Calculated Young's modulus, Poisson's ratio and minimum direct gap of crystals that contain carbon

For 6 crystals that contain carbon, the Young's modulus, Poisson's ratio and minimum direct gap below were calculated with r2SCAN+rVV10 in the unnamed code.

```
crystal,structure,Young's modulus (GPa),Poisson's ratio,minimum direct gap (eV)
Te2C,Pa-3,8.9,0.33,1.481
Se2C,Pa-3,9.6,0.30,2.700
CS2,Pa-3,9.2,0.29,3.457
CO2,Pa-3,15.4,0.30,7.510
CO2,rutile,13.9,0.29,7.700
CO2,Cmce,15.0,0.28,7.806
```

Crystals with a larger minimum direct gap mostly have a lower Poisson's ratio. Compare CO2 (Pa-3) and CS2: CO2 (Pa-3) has the larger minimum direct gap (7.510 eV, 3.457 eV), but the higher Poisson's ratio (0.30, 0.29). Those that contain oxygen, 3 in all, average 7.672 eV in minimum direct gap. The remaining crystals average 2.546 eV. The largest minimum direct gap belongs to CO2 (Cmce), at 7.806 eV, and the smallest minimum direct gap to Te2C, at 1.481 eV.